**Results for crystals of four elements: bulk modulus, Poisson's ratio and Young's modulus**

Using LAMMPS 22 Jul 2025 at the rigid-ion Morse level, we obtain the bulk modulus, Poisson's ratio and Young's modulus of 14 crystals of four elements, listed in the table. The mean atomic mass does not come from the calculations. It follows from the formula.

| crystal | mean atomic mass (u) | bulk modulus (GPa) | Poisson's ratio | Young's modulus (GPa) |
|---|---|---|---|---|
| Mg4ZnNi3O8 (P-6m2) | 29.2 | 146.37 | 0.3632 | 120.1 |
| CaMgFe4O8 (R3m) | 29.7 | 173.92 | 0.3455 | 161.2 |
| Zn4Si3GeO12 (R3) | 30.5 | 220.91 | 0.3162 | 243.6 |
| MgGeSnO5 (Amm2) | 37.0 | 172.21 | 0.3071 | 199.3 |
| TiMnNiO4 (Imma) | 32.2 | 150.72 | 0.2943 | 186.0 |
| Ba3SrSn2O8 (Amm2) | 61.8 | 101.76 | 0.2894 | 128.6 |
| Zr2TiSiO8 (Cmm2) | 32.2 | 255.98 | 0.2811 | 336.1 |
| SrCaSn2O6 (Imm2) | 46.1 | 158.32 | 0.2723 | 216.3 |
| Ti2SiGeO8 (C2/m) | 27.0 | 259.57 | 0.2723 | 354.6 |
| SiGeSn2O8 (Cmm2) | 38.8 | 247.90 | 0.2674 | 346.0 |
| Sr3ZrTi2O9 (Cmmm) | 39.6 | 171.43 | 0.2622 | 244.6 |
| Ba3SrZr4O12 (Im-3m) | 52.8 | 180.43 | 0.2615 | 258.2 |
| BaSrZr2O6 (Fm-3m) | 50.3 | 180.93 | 0.2612 | 259.2 |
| SrMgTi2O6 (Fm-3m) | 30.4 | 170.54 | 0.2551 | 250.6 |

In most cases a higher Young's modulus comes with a lower Poisson's ratio. Ti2SiGeO8 departs from this tendency. Its Young's modulus is higher than that of SrMgTi2O6 (354.6 GPa against 250.6 GPa), but its Poisson's ratio is higher (0.2723 against 0.2551). The largest value of the Poisson's ratio belongs to Mg4ZnNi3O8 (0.3632) and the smallest to SrMgTi2O6 (0.2551). Grouping the 4 crystals that contain magnesium gives a mean Poisson's ratio of 0.3177. Outside this group the mean is 0.2778.

The protocol does not test whether every crystal here can be made. Some are known only from calculations.